We collect here the volume per atom, density, formation energy and band gap of 10 crystals that contain lead. PBEsol calculations in VASP 6.6.1 provide every value. Calculations like these do not establish that every crystal here can be made. Several exist only on paper.

| crystal | volume per atom (Å³) | density (g/cm³) | formation energy (eV/atom) | band gap (eV) |
|---|---|---|---|---|
| Pb2TeSe (Pmmm) | 30.9 | 8.332 | -0.44 | 0.195 |
| Ca2Au2Pb (P4/mbm) | 24.3 | 9.319 | -0.70 | 0.000 |
| Hf3SnPb2O9 (P4/mmm) | 13.8 | 9.718 | -2.60 | 2.087 |
| Pb5As3H (P6_3/mcm) | 23.7 | 9.805 | 0.11 | 0.000 |
| BaMg2PbSb (Pmm2) | 29.5 | 5.791 | -0.54 | 0.000 |
| MgPb2Se2S (P3m1) | 24.7 | 7.031 | -0.76 | 0.242 |
| InAg7AuPb (Pm) | 18.6 | 11.365 | 0.08 | 0.000 |
| SnPb3Te2Se2 (C2/m) | 30.2 | 7.916 | -0.42 | 0.147 |
| HgSn2Pb2Te5 (P4mm) | 30.4 | 8.134 | -0.14 | 0.000 |
| SrPb2P2O8 (R-3m) | 13.2 | 6.702 | -2.31 | 3.945 |

A larger band gap usually goes with a lower formation energy, although the trend is not strict. One exception involves SnPb3Te2Se2 and Ca2Au2Pb. Although SnPb3Te2Se2 has the larger band gap, with 0.147 eV against 0.000 eV, its formation energy of -0.42 eV/atom is higher than that of Ca2Au2Pb, -0.70 eV/atom.